We report here the outward shift of the neighbours, density of states near the Fermi level and maximum shift of a host atom of 7 oxygen vacancies, as calculated at the PBEsol level in VASP 6.6.1.

| crystal | crystal structure | defect | mean outward shift of neighbours (Å) | DOS within 0.4 eV of the Fermi level (states/eV per atom) | max. shift of a host atom (Å) |
|---|---|---|---|---|---|
| RuO2 | P4_2/mnm | O vacancy, cell of 23 atoms | 0.0 | 0.70 | 0.0 |
| IrRu2WO8 | Cmmm | O vacancy (next to 2 Ru and 1 W), cell of 23 atoms | -0.1 | 0.64 | 0.1 |
| ZrHfNb2O8 | Pm | O vacancy (next to 3 Nb and 1 Zr), cell of 23 atoms | -0.1 | 0.40 | 0.2 |
| NbV3O8 | Cmmm | O vacancy (site 2 of 3), cell of 23 atoms | 0.3 | 0.51 | 0.4 |
| IrMoO5 | Amm2 | O vacancy (next to 1 Ir and 1 Mo), +1.2% biaxial strain in the (001) plane, cell of 27 atoms | 0.0 | 0.38 | 0.5 |
| TiIrO4 | Cmmm | O vacancy (next to 1 Ir and 2 Ti), cell of 23 atoms | 0.0 | 0.44 | 0.5 |
| IrWO4 | Cmmm | O vacancy (next to 2 Ir and 1 W), cell of 23 atoms | -0.4 | 0.35 | 0.6 |

- In general, the density of states near the Fermi level tends to be lower where the maximum shift of a host atom is larger.
- The comparison of the O vacancy in NbV3O8 with the O vacancy in ZrHfNb2O8 runs counter to this trend. Although the O vacancy in NbV3O8 has the larger maximum shift of a host atom of the two (0.4 Å against 0.2 Å), its density of states near the Fermi level is higher (0.51 states/eV per atom against 0.40 states/eV per atom).
- Values of the density of states near the Fermi level range from 0.35 states/eV per atom for the O vacancy in IrWO4 to 0.70 states/eV per atom for the O vacancy in RuO2.